The table below lists the density of states near the Fermi level, longitudinal speed of sound and transverse speed of sound of 13 crystals that contain barium, all calculated with PBEsol in VASP 6.6.1.

| crystal | DOS within 0.2 eV of the Fermi level (states/eV per atom) | longitudinal speed of sound (km/s) | transverse speed of sound (km/s) |
|---|---|---|---|
| Ba2CuO3 (Immm) | 0.1 | 4.802 | 2.531 |
| BaZn2Si2 (I4/mmm) | 0.2 | 5.077 | 3.094 |
| Ba2SnPbO6 (P4/mmm) | 0.2 | 5.489 | 3.201 |
| Ba2TiTaO6 (Fm-3m) | 0.2 | 6.532 | 3.761 |
| BaFeO3 (cubic perovskite) | 0.2 | 6.489 | 3.803 |
| BaCaNb2O6 (Fm-3m) | 0.2 | 7.208 | 3.813 |
| BaPd2 (cubic Laves) | 0.3 | 3.746 | 1.832 |
| BaNb2PbO6 (Fm-3m) | 0.3 | 5.983 | 2.908 |
| BaSi (Cmcm) | 0.3 | 3.670 | 2.042 |
| BaPb (Cmcm) | 0.4 | 2.561 | 1.402 |
| BaAlPb (P-6m2) | 0.5 | 3.263 | 1.952 |
| Ba2Sb (I4/mmm) | 0.7 | 2.955 | 1.727 |
| BaPd5 (P6/mmm) | 0.9 | 4.357 | 2.231 |

There is a general tendency for the longitudinal speed of sound to be higher where the transverse speed of sound is higher, with some exceptions. This does not hold for BaZn2Si2 and BaNb2PbO6: the transverse speed of sound of BaZn2Si2 is higher (3.094 km/s compared with 2.908 km/s), but its longitudinal speed of sound is lower, 5.077 km/s against 5.983 km/s. Averaged over the 6 entries that contain oxygen, the longitudinal speed of sound is 6.084 km/s, while the remaining crystals average 3.661 km/s. The longitudinal speed of sound spans from 2.561 km/s for BaPb up to 7.208 km/s for BaCaNb2O6.